Results for gallium-doped crystals: change in volume per atom and substitution energy

Below are the change in volume per atom and substitution energy of 11 gallium-doped crystals. They were calculated, not measured. The method was MACE-MPA-0, and the program was MACE 0.3.16.

```
crystal    crystal structure                                                             defect  change in volume (%)  substitution energy (eV)
Si4SnC5                 P3m1                                         Ga-doped, cell of 30 atoms                 1.090                     1.177
MgHfSi2O7                 C2                                         Ga-doped, cell of 33 atoms                 1.579                     3.891
FeNi3                 I4/mmm                                         Ga-doped, cell of 32 atoms                 0.420                    -0.562
Ta2Si                   Ibam  Ga-doped, −1% biaxial strain in the (100) plane, cell of 24 atoms                 0.513                     1.089
Ag3Au             Cu3Au type                                         Ga-doped, cell of 32 atoms                -0.174                     0.064
CN                      Pnnm                                         Ga-doped, cell of 64 atoms                 2.399                     1.447
Sn5C3                  P-43m                                         Ga-doped, cell of 32 atoms                -1.804                    -0.877
ZnCu2SiS4             Pmn2_1                                         Ga-doped, cell of 32 atoms                 1.134                     0.021
SiC                   P6_3mc                                         Ga-doped, cell of 32 atoms                 1.168                     1.603
CdS                 wurtzite                                         Ga-doped, cell of 36 atoms                -1.354                     0.194
Nb2AlC              P6_3/mmc                                         Ga-doped, cell of 32 atoms                -0.108                     0.077
```

The table shows a tendency. A larger change in volume per atom usually comes with a higher substitution energy. Ga-doped FeNi3 and Ga-doped CdS go against this tendency. Ga-doped FeNi3 has the larger change in volume per atom, 0.420 % against -1.354 %. Yet its substitution energy is lower, -0.562 eV against 0.194 eV.

Split the table into the 5 crystals that contain silicon and the others. The mean change in volume per atom is 1.097 % in the first group. It is -0.104 % in the second. The change in volume per atom ranges from -1.804 % for Ga-doped Sn5C3 to 2.399 % for Ga-doped CN. All defects are taken as neutral. Atoms are exchanged with the pure elements.